**Table of band gaps: crystals of space group Cc**

We calculated the band gaps of 7 crystals of space group Cc with WC, using GPAW. The results are collected in the table. Before these calculations, all structures were relaxed with PBE. The mean atomic mass is given by the formula of each crystal and was not computed.

| crystal | band gap (eV) | mean atomic mass (u) |
|---|---|---|
| BiSbTe3 | 0.2 | 143 |
| In2Se3 | 0.5 | 93 |
| Ga2Se3 | 0.9 | 75 |
| Hf2SiN4 | 2.2 | 63 |
| Ge2SiN4 | 2.3 | 33 |
| AlGaO3 | 3.0 | 29 |
| ScAlO3 | 4.3 | 24 |

Sorted by band gap, the crystals stand in exactly the reverse order of their sorting by mean atomic mass, with no exception. No crystal in the table exceeds the band gap of ScAlO3, which is 4.3 eV, and none falls below that of BiSbTe3, which is 0.2 eV.